The transverse speed of sound and density reported here for 9 crystals of space group R3m that contain sulfur are calculated values. I obtained them with PET-MAD-S 1.6, as implemented in UPET, and list them in the table. Unlike the other columns, the mean atomic mass is not a result of the calculations but is fixed by the formula.

```
crystal	transverse speed of sound (km/s)	mean atomic mass (u)	density (g/cm³)
ZnHg4S5	1.5	103	6.901
MgHgS2	1.8	72	4.920
Zn3Hg2SeS4	1.9	80	5.903
Mg5Te4S	2.0	66	3.524
Mg4CdSe2S3	2.4	46	3.123
Al4Cd2Se7S	2.4	66	4.857
MgSnCS	2.6	47	3.782
CuGeAsS	2.6	61	4.990
Sc2CS	2.6	33	2.777
```

The mean transverse speed of sound is 1.7 km/s among the 3 crystals that contain mercury and 2.4 km/s among those that do not. I observe a general tendency for the transverse speed of sound to be lower in crystals whose mean atomic mass is higher, with some exceptions. I find a departure from this tendency in CuGeAsS and Mg4CdSe2S3. The mean atomic mass is 61 u for CuGeAsS and 46 u for Mg4CdSe2S3, so it is higher for CuGeAsS, yet the transverse speed of sound of CuGeAsS, 2.6 km/s, is higher than the 2.4 km/s of Mg4CdSe2S3.